The minimum direct gap and effective electron mass of 6 crystals of space group P3m1 are given below. These values come from calculations with revPBE in PySCF 2.15.1. Before these calculations, all structures had been relaxed with PBE.

```
crystal     minimum direct gap (eV)  electron mass (mₑ)
Si7Ge5                        0.739               0.282
ScGaInN3                      1.000               0.154
YAl2InN4                      1.489               0.221
Tl9Sb2AsS9                    1.558               0.577
ScAl2InN4                     1.707               0.287
YScGaN3                       1.871               0.376
```

Compare any two crystals in the table. In most cases, the one with the larger minimum direct gap also has the larger effective electron mass. ScGaInN3 and Si7Ge5 run against this tendency. Although ScGaInN3 has the larger minimum direct gap (1.000 eV, compared with 0.739 eV for Si7Ge5), its effective electron mass of 0.154 mₑ is smaller than the 0.282 mₑ of Si7Ge5. The minimum direct gap ranges from 0.739 eV for Si7Ge5 to 1.871 eV for YScGaN3. So YScGaN3 has the largest value, and Si7Ge5 has the smallest.